The following data cover 14 crystals that contain cadmium. Their minimum optical phonon frequency and basal-plane lattice thermal conductivity at 300 K were calculated with r2SCAN, using the unnamed plane-wave code. The column of mean atomic mass follows directly from each formula rather than from the calculations.

```
crystal             min. optical phonon at Γ (cm⁻¹)  mean atomic mass (u)  basal-plane lattice thermal conductivity at 300 K (W/(m K))
Cd2HgTe3 (P3m1)                               20.94                134.70                                                         1.89
ZnCd5Te6 (P3m1)                               19.08                116.09                                                         3.96
Cd4Te3Se (P-4m2)                              32.64                113.93                                                         4.68
CdAg2GeTe4 (I-42m)                            27.42                113.90                                                         1.23
ZnCd4Te3Se2 (R3m)                             22.16                105.58                                                         4.12
Cd5Te2Se3 (R3m)                               21.24                105.42                                                         4.35
CdCu2GeTe4 (I-42m)                            43.92                102.82                                                         5.76
Cd2TeS (R3m)                                  33.51                 96.12                                                         4.84
Cd3Se2S (P3m1)                                22.15                 87.87                                                         6.74
Zn2CdSe3 (P3m1)                               25.59                 80.01                                                         6.50
BeCd2Se3 (P3m1)                               22.67                 78.46                                                         2.12
ZnCd5S6 (P3m1)                                25.87                 68.32                                                         7.93
CdGeP2 (I-42d)                                64.75                 61.75                                                        14.09
Zn5CdSe2S4 (P3m1)                             31.38                 60.46                                                        10.33
```

Of the crystals listed, CdGeP2 has the highest basal-plane lattice thermal conductivity at 300 K (14.09 W/(m K)) and CdAg2GeTe4 the lowest basal-plane lattice thermal conductivity at 300 K (1.23 W/(m K)). Where the basal-plane lattice thermal conductivity at 300 K is higher, the mean atomic mass is generally lower. Compare Cd4Te3Se with BeCd2Se3: the basal-plane lattice thermal conductivity at 300 K is 4.68 W/(m K) for Cd4Te3Se and 2.12 W/(m K) for BeCd2Se3, so higher for Cd4Te3Se, whereas the mean atomic mass of Cd4Te3Se, 113.93 u, is higher than that of BeCd2Se3, 78.46 u.